### Calculated volume per atom and band gap of crystals that contain silicon

We calculated the volume per atom and band gap of 11 crystals that contain silicon with PBE+U, using VASP 6.6.1, and collect the results in the table below.

```
crystal      structure  volume per atom (Å³)  band gap (eV)
Si2SnCO8         P-4m2                17.488            3.1
Zr2TiSi3O12         P2                16.549            4.2
Si2GeO6           C222                15.027            4.3
SiO2            P6_222                14.026            5.5
Mg2ZrSiO6           R3                10.233            4.7
SnSiO4          Pmn2_1                10.230            1.7
Mg2TiSiO6           R3                 9.835            3.6
Mg2SiGeO6           R3                 9.591            4.3
WSi3O8            Cmmm                 8.946            0.0
TiSi3O8           Cmmm                 8.774            2.3
SiO2          P4_2/mnm                 8.033            5.0
```

With a band gap of 5.5 eV, SiO2 (P6_222) stands at the upper end of the range, while WSi3O8, at 0.0 eV, marks the lower end. The volume per atom does not follow the band gap in any clear way across the table. Whether all of these crystals can actually be made is not something these calculations can show, and some are known only on paper.